Computed distance to the site's neighbours and change in volume per atom across point defects in crystals that contain molybdenum

Set: 12 point defects in crystals that contain molybdenum. Quantities: distance to the site's neighbours and change in volume per atom. Source: rVV10 calculations in the unnamed code.

| crystal | crystal structure | defect | mean distance to neighbours (Å) | change in volume (%) |
|---|---|---|---|---|
| Mo4Te3Se4S | Pm | P-doped, cell of 24 atoms | 2.4208 | -2.11 |
| W2Mo2TeS7 | P3m1 | Cl-doped, cell of 36 atoms | 2.5808 | 0.18 |
| WMoTe4 | P2_1/m | Ta-doped, cell of 24 atoms | 2.8653 | -0.54 |
| Mo2Te3S | Cm | 16.7% P | 2.4401 | -5.22 |
| Mo2TeSeS2 | P3m1 | As-doped, cell of 36 atoms | 2.5847 | -0.66 |
| Mo2SBr2 | Cmcm | Te-doped, cell of 30 atoms | 2.7978 | 0.47 |
| VMoTe3S | P3m1 | As-doped, cell of 24 atoms | 2.4790 | -1.41 |
| WMoS4 | P-6m2 | I-doped, cell of 24 atoms | 2.8532 | 3.41 |
| WMoSe4 | P-6m2 | Cl-doped, cell of 24 atoms | 2.5518 | -0.81 |
| TiMo3S8 | P-6m2 | W-doped, cell of 48 atoms | 2.4404 | 0.04 |
| MoTe2 | P6_3/mmc | Sn-doped, cell of 24 atoms | 3.0452 | 4.12 |
| WMo3S8 | Imm2 | Bi-doped, cell of 24 atoms | 2.6583 | 5.33 |

- A larger change in volume per atom usually goes with a larger distance to the site's neighbours in this table.
- Bi-doped WMo3S8 goes against this. Its change in volume per atom is larger than that of Ta-doped WMoTe4 (5.33 % against -0.54 %). Yet its distance to the site's neighbours is smaller (2.6583 Å against 2.8653 Å).
- The distance to the site's neighbours is largest for Sn-doped MoTe2 and smallest for P-doped Mo4Te3Se4S. The two values are 3.0452 Å and 2.4208 Å.
- Split the table by whether the crystals contain sulfur. The 9 that do have a mean distance to the site's neighbours of 2.5839 Å. The others have 2.8208 Å.